### Calculated densities of states near the Fermi level for crystals of space group P6_3/mmc

Calculated with PW91 in FLEUR, the densities of states near the Fermi level of 10 crystals of space group P6_3/mmc are collected in the table below. The crystal structures were relaxed beforehand with PBEsol. Unlike the other columns, the mean atomic mass follows directly from the formula.

| crystal | DOS within 0.2 eV of the Fermi level (states/eV per atom) | mean atomic mass (u) |
|---|---|---|
| TiC | 0.1 | 30 |
| BaCuP | 0.2 | 77 |
| Ti2AlC | 0.3 | 34 |
| Pt2Si | 0.4 | 139 |
| In | 0.5 | 115 |
| Ga3Ru2 | 0.5 | 82 |
| Ru2C3 | 0.6 | 48 |
| CuAgN | 0.6 | 62 |
| Mo3Sn | 0.6 | 102 |
| V3Sn | 1.3 | 68 |

No clear link between the mean atomic mass and the density of states near the Fermi level appears in these data. The density of states near the Fermi level ranges from 0.1 states/eV per atom for TiC to 1.3 states/eV per atom for V3Sn.